For 12 crystals that contain hafnium, the table reports volume per atom, bulk modulus and shear modulus as obtained from calculations with PET-OMat-S. These calculations were carried out in UPET. The column of mean atomic masses is derived from the formulas, not from the calculations.

```
crystal,structure,volume per atom (Å³),bulk modulus (GPa),shear modulus (GPa),mean atomic mass (u)
Hf2CoNi2PtSi4,Cm,14.1,177.3,71,84.1
HfTiNbMoO8,P2,13.5,166.4,40,45.3
Zr6HfRuN8,P2/m,11.8,240.0,128,58.7
Hf2CoPd,Heusler,17.1,151.1,27,130.6
ZrHfMo4N6,R3,10.8,290.8,152,61.5
Zr2HfN3,Cmmm,12.0,244.2,132,67.2
HfAl3Co4,Im-3m,12.7,166.0,66,61.9
HfCoNiSi2,I-4m2,13.4,178.5,81,70.5
Hf4AlGeC2,P-6m2,16.4,141.5,97,104.7
Hf2MoCN2,Imm2,11.4,256.8,139,82.2
Hf4Nb2C3N3,Pm,11.8,251.2,151,81.5
HfNiSi2,Pmn2_1,14.2,145.6,55,73.3
```

At 152 GPa, the shear modulus of ZrHfMo4N6 is the highest in the set. At 27 GPa, that of Hf2CoPd is the lowest. In most cases, a larger volume per atom goes with a lower shear modulus. The trend does not hold for Hf4AlGeC2 relative to HfTiNbMoO8. The volume per atom is larger for Hf4AlGeC2 (16.4 Å³) than for HfTiNbMoO8 (13.5 Å³). The shear modulus of Hf4AlGeC2 (97 GPa) is nonetheless higher than that of HfTiNbMoO8 (40 GPa).

Calculations of this kind do not show whether all of these crystals can be made. Some of them exist only on paper.